Elastic constant C33, transverse speed of sound and Young's modulus of crystals that contain yttrium

For 13 crystals that contain yttrium, the table gives elastic constant C33, transverse speed of sound and Young's modulus. The values come from PET-OMAD-S calculations that I run in UPET 0.3.1.

<table>
<tr><th>crystal</th><th>structure</th><th>C33 (GPa)</th><th>transverse speed of sound (km/s)</th><th>Young's modulus (GPa)</th></tr>
<tr><td>LuYGaN3</td><td>P3m1</td><td>304.1</td><td>2.47</td><td>142</td></tr>
<tr><td>YAsO4</td><td>I4_1/a</td><td>212.9</td><td>3.43</td><td>167</td></tr>
<tr><td>YInN2</td><td>P4/nmm</td><td>310.0</td><td>3.79</td><td>254</td></tr>
<tr><td>Y2Sc2AlN5</td><td>R3m</td><td>392.9</td><td>4.91</td><td>304</td></tr>
<tr><td>Y2Se3</td><td>R-3c</td><td>82.4</td><td>2.07</td><td>57</td></tr>
<tr><td>YZr3B8</td><td>P6/mmm</td><td>375.0</td><td>5.72</td><td>445</td></tr>
<tr><td>Y2ScInN4</td><td>R3m</td><td>319.2</td><td>3.99</td><td>252</td></tr>
<tr><td>YSc2AlN4</td><td>R3m</td><td>410.9</td><td>5.11</td><td>312</td></tr>
<tr><td>YIn2N3</td><td>P-3m1</td><td>278.3</td><td>3.39</td><td>222</td></tr>
<tr><td>Y2AlInN4</td><td>P3m1</td><td>159.1</td><td>2.43</td><td>83</td></tr>
<tr><td>La2Y2Si3</td><td>P-6m2</td><td>76.2</td><td>1.64</td><td>32</td></tr>
<tr><td>YAlO3</td><td>P3m1</td><td>44.7</td><td>2.61</td><td>83</td></tr>
<tr><td>YSc2AlN4</td><td>I4/mmm</td><td>439.3</td><td>5.31</td><td>328</td></tr>
</table>

On the whole, the Young's modulus rises with the elastic constant C33: where the elastic constant C33 is higher, the Young's modulus tends to be higher too. Compare YSc2AlN4 (R3m) with YZr3B8. The elastic constant C33 is 410.9 GPa for YSc2AlN4 (R3m) and 375.0 GPa for YZr3B8. The Young's modulus is 312 GPa and 445 GPa. So YSc2AlN4 (R3m) has the higher elastic constant C33 and yet the lower Young's modulus. The elastic constant C33 ranges from 44.7 GPa for YAlO3 up to 439.3 GPa for YSc2AlN4 (I4/mmm). Averaged over the crystals that contain scandium, 4 in all, the elastic constant C33 is 390.6 GPa. For the rest it is 204.7 GPa.